Band gap, shortest interatomic distance and c/a ratio of selected crystals of two elements

The table lists the band gap, shortest interatomic distance and c/a ratio of 14 crystals of two elements, calculated at the LDA level with the unnamed plane-wave code.

\begin{tabular}{lrrrr}
\hline
crystal & structure & band gap (eV) & shortest distance (Å) & c/a \\
\hline
TiAl & P4/mmm & 0.0 & 2.77 & 1.444 \\
WSi2 & I4/mmm & 0.0 & 2.57 & 2.440 \\
MoSi2 & I4/mmm & 0.0 & 2.56 & 2.450 \\
CdS & wurtzite & 1.0 & 2.49 & 1.629 \\
ZnS & wurtzite & 2.2 & 2.29 & 1.643 \\
WC & P-6m2 & 0.0 & 2.18 & 0.975 \\
SnO2 & rutile & 1.2 & 2.04 & 0.676 \\
TiO2 & rutile & 1.9 & 1.93 & 0.641 \\
GaN & wurtzite & 2.1 & 1.93 & 1.630 \\
TiO2 & anatase & 2.1 & 1.91 & 2.529 \\
Al2O3 & corundum & 6.4 & 1.84 & 2.726 \\
TiB2 & P6/mmm & 0.0 & 1.73 & 1.055 \\
SiO2 & P3\_221 & 5.8 & 1.61 & 1.102 \\
BN & wurtzite & 4.9 & 1.55 & 1.655 \\
\hline
\end{tabular}

The largest shortest interatomic distance in the table, 2.77 Å, belongs to TiAl, and the smallest, 1.55 Å, to BN. A larger shortest interatomic distance is, for the most part, accompanied by a smaller band gap.

A counterexample is given by ZnS and TiB2. With a shortest interatomic distance of 2.29 Å, ZnS exceeds TiB2 (1.73 Å) in this respect, but its band gap, 2.2 eV, is larger than the 0.0 eV found for TiB2. The 5 crystals that contain oxygen have a mean shortest interatomic distance of 1.87 Å, compared with 2.23 Å for the remaining entries.